The table lists the distance to the site's neighbours and maximum gap near the Fermi level of 9 point defects in crystals that contain sulfur, calculated with WC in SIESTA 5.4.2.

| crystal | crystal structure | defect | mean distance to neighbours (Å) | max. gap near the Fermi level (eV) |
|---|---|---|---|---|
| CaBiS2F | – | 12.5% Br, sheet | 3.261 | 0.235 |
| ZnCu2GeSe2S2 | Pmn2_1 | 25% I | 2.743 | 0.246 |
| Cd5Te4S | R3m | I-doped, cell of 30 atoms | 3.031 | 0.302 |
| ZnHgS2 | P6_3mc | Ga-doped, cell of 32 atoms | 2.361 | 0.319 |
| Zn4SeS3 | Pm | 25% Ga | 2.496 | 0.766 |
| Bi2Sb2Te3S3 | – | Ti-doped, sheet, cell of 20 atoms | 2.741 | 0.848 |
| Zn5TeSe2S2 | I-4m2 | 20% Al | 2.358 | 1.000 |
| Zn8SeS7 | P3m1 | 4.76% Cl | 2.513 | 1.426 |
| MoS2 | – | Ta-doped, sheet, cell of 36 atoms | 2.440 | 1.593 |

Where the maximum gap near the Fermi level is larger, the distance to the site's neighbours tends to be smaller. Zn8SeS7 with 4.76% Cl and Ga-doped ZnHgS2 go against it. Although the maximum gap near the Fermi level of Zn8SeS7 with 4.76% Cl (1.426 eV) is larger than that of Ga-doped ZnHgS2 (0.319 eV), its distance to the site's neighbours (2.513 Å) is larger than the 2.361 Å of Ga-doped ZnHgS2. Compare Ta-doped MoS2 with Zn5TeSe2S2 with 20% Al as well. The maximum gap near the Fermi level of Ta-doped MoS2 is larger (1.593 eV versus 1.000 eV), while its distance to the site's neighbours is larger (2.440 Å versus 2.358 Å), which is another exception. The largest distance to the site's neighbours belongs to CaBiS2F with 12.5% Br, at 3.261 Å, and the smallest distance to the site's neighbours to Zn5TeSe2S2 with 20% Al, at 2.358 Å. The mean distance to the site's neighbours is 2.494 Å among the 5 crystals that contain zinc and 2.868 Å among the rest.